## Calculated density, mean nearest-neighbour distance, maximum zone-centre phonon frequency without LO shift and minimum optical phonon frequency of crystals of space group Pmn2_1 that contain sulfur

For this exercise, the density, mean nearest-neighbour distance, maximum zone-centre phonon frequency without LO shift and minimum optical phonon frequency of 6 crystals of space group Pmn2_1 that contain sulfur were calculated with SevenNet-0, using SevenNet, and collected in the table below.

```json
[
  {"crystal": "NaBiSeS", "density (g/cm³)": 5.6, "mean nearest-neighbour distance (Å)": 2.868, "max. phonon at Γ, no LO shift (cm⁻¹)": 213, "min. optical phonon at Γ (cm⁻¹)": 30.33},
  {"crystal": "In2SeS", "density (g/cm³)": 5.3, "mean nearest-neighbour distance (Å)": 2.606, "max. phonon at Γ, no LO shift (cm⁻¹)": 264, "min. optical phonon at Γ (cm⁻¹)": 19.25},
  {"crystal": "Al2SeS", "density (g/cm³)": 2.7, "mean nearest-neighbour distance (Å)": 2.371, "max. phonon at Γ, no LO shift (cm⁻¹)": 411, "min. optical phonon at Γ (cm⁻¹)": 48.42},
  {"crystal": "Ni2W2CS", "density (g/cm³)": 12.4, "mean nearest-neighbour distance (Å)": 2.058, "max. phonon at Γ, no LO shift (cm⁻¹)": 570, "min. optical phonon at Γ (cm⁻¹)": -59.71},
  {"crystal": "Co2W2CS", "density (g/cm³)": 12.6, "mean nearest-neighbour distance (Å)": 2.046, "max. phonon at Γ, no LO shift (cm⁻¹)": 573, "min. optical phonon at Γ (cm⁻¹)": -73.90},
  {"crystal": "PbSO4", "density (g/cm³)": 5.3, "mean nearest-neighbour distance (Å)": 1.661, "max. phonon at Γ, no LO shift (cm⁻¹)": 1047, "min. optical phonon at Γ (cm⁻¹)": 32.58}
]
```

In this set, the density ranged from 2.7 g/cm³ for Al2SeS to 12.6 g/cm³ for Co2W2CS. On the whole, the density was lower where the minimum optical phonon frequency was higher. For NaBiSeS compared with In2SeS, the tendency was reversed. The minimum optical phonon frequency was 30.33 cm⁻¹ against 19.25 cm⁻¹, while the density was 5.6 g/cm³ against 5.3 g/cm³, so NaBiSeS had the higher minimum optical phonon frequency and still the higher density. For the 3 entries that contain selenium, the mean density came to 4.5 g/cm³, whereas the other entries gave 10.1 g/cm³. The negative entries in the table were imaginary frequencies written as negative numbers. They showed that the structure was not stable in this form.